**The elastic constant C12 and effective hole mass of crystals that contain aluminium**

Below are 9 crystals that contain aluminium with their elastic constant C12 and effective hole mass. Every value comes from an r2SCAN calculation in the unnamed plane-wave code.

\begin{tabular}{lrrr}
\hline
crystal & structure & C12 (GPa) & hole mass (mₑ) \\
\hline
AlGa2Sb2As & P3m1 & 34.74 & 0.1 \\
AlSb & zinc blende & 40.54 & 0.2 \\
ScAlN2 & P4/mmm & 54.13 & 0.3 \\
YAlN2 & P4/mmm & 67.90 & 0.3 \\
AlGaAu2O4 & R-3m & 105.44 & 0.4 \\
AlIn3N4 & P3m1 & 110.14 & 0.2 \\
AlGa2In3N6 & P3m1 & 110.50 & 0.4 \\
InAlN2 & P3m1 & 111.28 & 0.6 \\
Al2MoO6 & P4\_2/mnm & 198.98 & 1.7 \\
\hline
\end{tabular}

The largest effective hole mass belongs to Al2MoO6 (1.7 mₑ), the smallest effective hole mass to AlGa2Sb2As (0.1 mₑ). The effective hole mass and the elastic constant C12 tend to rise together: a larger effective hole mass usually comes with a higher elastic constant C12. Compare ScAlN2 with AlIn3N4: a larger effective hole mass for ScAlN2 (0.3 mₑ against 0.2 mₑ) comes with a lower elastic constant C12 (54.13 GPa against 110.14 GPa).